## Summary of maximum shift of a host atom and outward shift of the neighbours for germanium vacancies

Using SevenNet 0.13.0 with SevenNet-l3i5, we calculated the maximum shift of a host atom and outward shift of the neighbours of 15 germanium vacancies. The table summarizes the values.

| crystal | crystal structure | defect | max. shift of a host atom (Å) | mean outward shift of neighbours (Å) |
|---|---|---|---|---|
| Si3Ge4Sn3 | Cm | Ge vacancy (next to 3 Ge and 1 Si), cell of 29 atoms | 2.115 | -0.59 |
| SiGe2Pb | Pmn2_1 | Ge vacancy (next to 1 Pb and 3 Si), cell of 31 atoms | 2.008 | -0.41 |
| SiGeSn | P3m1 | Ge vacancy (next to 3 Si and 1 Sn), cell of 23 atoms | 1.893 | -0.49 |
| Si3Ge5 | P3m1 | Ge vacancy (site 5 of 5), cell of 31 atoms | 0.605 | -0.34 |
| Ge15Sn | P3m1 | Ge vacancy (site 4 of 15), cell of 47 atoms | 0.539 | -0.40 |
| Si3Ge13 | Cm | Ge vacancy (site 1 of 10), cell of 31 atoms | 0.458 | -0.33 |
| SiGe4 | Imm2 | Ge vacancy (site 3 of 5), cell of 29 atoms | 0.432 | -0.37 |
| Ge | P6_3/mmc | Ge vacancy, cell of 35 atoms | 0.405 | -0.40 |
| GeFe2O4 | spinel | Ge vacancy, cell of 27 atoms | 0.312 | 0.31 |
| Ru4Si3Ge | R3 | Ge vacancy, cell of 31 atoms | 0.228 | -0.06 |
| HfTiSiGe | Pm | Ge vacancy (next to 3 Hf, 2 Si and 4 Ti), cell of 31 atoms | 0.200 | -0.04 |
| Si3Ge3N8 | Pm | Ge vacancy (site 3 of 3), cell of 27 atoms | 0.194 | 0.08 |
| GeO2 | P4_2/mnm | Ge vacancy, cell of 23 atoms | 0.115 | 0.08 |
| Si2GeO6 | C2 | Ge vacancy, cell of 35 atoms | 0.102 | -0.01 |
| SiGe3Sn2N8 | C2 | Ge vacancy (site 1 of 2), cell of 27 atoms | 0.091 | 0.01 |

- In most cases, a larger outward shift of the neighbours goes together with a smaller maximum shift of a host atom.
- One exception: the Ge vacancy in GeFe2O4 has a larger outward shift of the neighbours than the Ge vacancy in Si2GeO6 (0.31 Å against -0.01 Å), while the maximum shift of a host atom of the Ge vacancy in GeFe2O4 is larger (0.312 Å against 0.102 Å).
- Another exception is the Ge vacancy in Si3Ge5 compared with the Ge vacancy in Ge. The outward shift of the neighbours of the Ge vacancy in Si3Ge5 is larger, at -0.34 Å versus -0.40 Å, but its maximum shift of a host atom (0.605 Å) is larger than that of the Ge vacancy in Ge (0.405 Å).
- Taking the 3 crystals that contain oxygen as one group, their mean outward shift of the neighbours is 0.13 Å. The remaining crystals have a mean of -0.28 Å.